This page collects calculated formation energy and net spin moment per atom for 18 crystals of three elements. The calculations were carried out in VASP at the r2SCAN level. No calculation is needed for the mean atomic mass, which is given by the formula.

| crystal | structure | mean atomic mass (u) | formation energy (eV/atom) | net moment per atom (μB) |
|---|---|---|---|---|
| CoPtH6 | R-3 | 32.51 | 0.134 | 0.12 |
| CdCo3N | Pm-3m | 60.64 | 0.033 | 0.75 |
| Fe6NiPt | P-6m2 | 73.61 | -0.016 | 2.34 |
| NbCo2Pt | P4/mmm | 101.46 | -0.309 | 0.23 |
| SrNi2O6 | P-31m | 33.44 | -1.189 | 0.22 |
| Cu3Sn4O12 | Im-3 | 45.13 | -1.386 | 0.05 |
| CuWO4 | P-1 | 51.90 | -1.799 | 0.17 |
| La2MoO2 | I4/mmm | 81.15 | -1.878 | 0.82 |
| Ba6Ni5O15 | R32 | 52.21 | -2.054 | 0.08 |
| BaCoO3 | P6_3/mmc | 48.85 | -2.081 | 0.20 |
| NbNiO4 | P2/c | 35.93 | -2.109 | 0.17 |
| FePO4 | P3_121 | 25.14 | -2.138 | 0.83 |
| TiFeO3 | R3c | 30.34 | -2.559 | 0.80 |
| ZrNiO3 | R-3 | 39.58 | -2.631 | 0.40 |
| Ca2Cr2O5 | Pbam | 29.35 | -2.687 | 0.67 |
| NdGaO3 | cubic perovskite | 52.39 | -2.749 | 0.60 |
| TaVO4 | P-4m2 | 49.31 | -2.831 | 0.33 |
| NbVO4 | I4_1md | 34.64 | -2.868 | 0.33 |

Of all crystals in the table, Cu3Sn4O12 has the smallest net spin moment per atom (0.05 μB) and Fe6NiPt the largest (2.34 μB). The formation energy cannot be told from the net spin moment per atom here, since no clear relation between the two is found.